**Table of formation energy and band gap for crystals that contain indium**

The table lists the formation energy and band gap of 15 crystals that contain indium, calculated with PBEsol in Quantum ESPRESSO 7.5. The mean atomic mass is fixed by the formula of each crystal.

| crystal | structure | formation energy (eV/atom) | band gap (eV) | mean atomic mass (u) |
|---|---|---|---|---|
| GaInHgTe4 | Aem2 | -0.2380 | 0.2 | 127.9 |
| InSn | NiAs type | 0.0839 | 0.0 | 116.8 |
| In6Sb5N | P31m | 0.0062 | 0.0 | 109.3 |
| Ga2InSb2As | P3m1 | -0.1061 | 0.0 | 95.5 |
| In2BSb2As | Imm2 | 0.2109 | 0.0 | 93.1 |
| InCuBr3 | P2_1/c | -0.5866 | 0.0 | 83.6 |
| ZnAlInSe4 | I-4 | -0.6754 | 1.4 | 74.7 |
| AlInPBr | Pm | -0.2702 | 0.8 | 63.2 |
| AlGaIn3P5 | R3m | -0.2940 | 0.8 | 59.6 |
| Y2AlIn3N6 | Cm | -0.6855 | 0.6 | 52.8 |
| Na3ScIn2S6 | C2/m | -1.1916 | 1.8 | 44.7 |
| YSc2InN4 | Cmme | -1.4267 | 0.7 | 43.7 |
| Sc3AlIn2N6 | Pmm2 | -1.1268 | 1.0 | 39.6 |
| Sc4AlGaIn2N8 | Cm | -1.1511 | 1.0 | 38.6 |
| Sc2Al2InN5 | R3m | -1.2548 | 1.2 | 32.9 |

With a formation energy of -0.6754 eV/atom, ZnAlInSe4 is close to Y2AlIn3N6 at -0.6855 eV/atom. The band gap of ZnAlInSe4, 1.4 eV, differs clearly from the 0.6 eV of Y2AlIn3N6. Crystals with a higher formation energy tend to have a smaller band gap. ZnAlInSe4 has a higher formation energy than YSc2InN4, -0.6754 eV/atom against -1.4267 eV/atom. Its band gap is nevertheless larger, 1.4 eV against 0.7 eV. The mean band gap is 0.0 eV for the 3 crystals that contain antimony and 0.8 eV for the others.